Results for point defects in crystals that contain tellurium: distance to the site's neighbours and change in volume per atom

Each row gives distance to the site's neighbours and change in volume per atom for one of 13 point defects in crystals that contain tellurium. The values come from CHGNet 0.3.0 calculations in the chgnet package.

```
crystal       crystal structure                                                              defect  mean distance to neighbours (Å)  change in volume (%)
Cd4TeSe3                   Pmm2                                                            12.5% Al                             2.40                  −3.1
ZnCu2GeTe4                  I-4                     25% Co, +0.8% biaxial strain in the (001) plane                             2.42                  −1.8
MgCdTeS                    P3m1  Cu-doped, +1% biaxial strain in the (0001) plane, cell of 36 atoms                             2.56                  −1.2
CuTe2                      Pa-3                                          Fe-doped, cell of 24 atoms                             2.59                  −1.8
ZnTe                zinc blende                                          Ti-doped, cell of 32 atoms                             2.63                   0.3
Cd3Hg2Te3Se2                R3m                                          Al-doped, cell of 30 atoms                             2.64                  −1.2
HgCdTe2                    P3m1                                                            11.1% Al                             2.64                  −0.6
MgCd3Te4                    R3m                                                              25% As                             2.69                  −4.3
AgInTe2                   I-42d                                          Sb-doped, cell of 32 atoms                             2.77                  −0.5
Cd2TeS                     P3m1                      25% Sb, +3% biaxial strain in the (0001) plane                             2.80                   2.1
GaInCu2Te4                  I-4                                          Sn-doped, cell of 32 atoms                             2.92                   1.5
PbTe                  rock salt                                          Bi-doped, cell of 32 atoms                             3.19                  −0.3
Ba2TeS                     R-3m                 14.3% As, −0.75% biaxial strain in the (0001) plane                             3.30                   1.1
```

The change in volume per atom and the distance to the site's neighbours tend to increase together in this table. Cu-doped MgCdTeS and MgCd3Te4 with 25% As go against this tendency. Cu-doped MgCdTeS has the larger change in volume per atom of the two (−1.2 % against −4.3 %). Yet its distance to the site's neighbours is smaller: 2.56 Å against 2.69 Å. Mean change in volume per atom: 0.7 % for the 3 crystals that contain sulfur, −1.2 % for the rest. Cd2TeS with 25% Sb has the largest change in volume per atom in the table, at 2.1 %. MgCd3Te4 with 25% As has the smallest, at −4.3 %.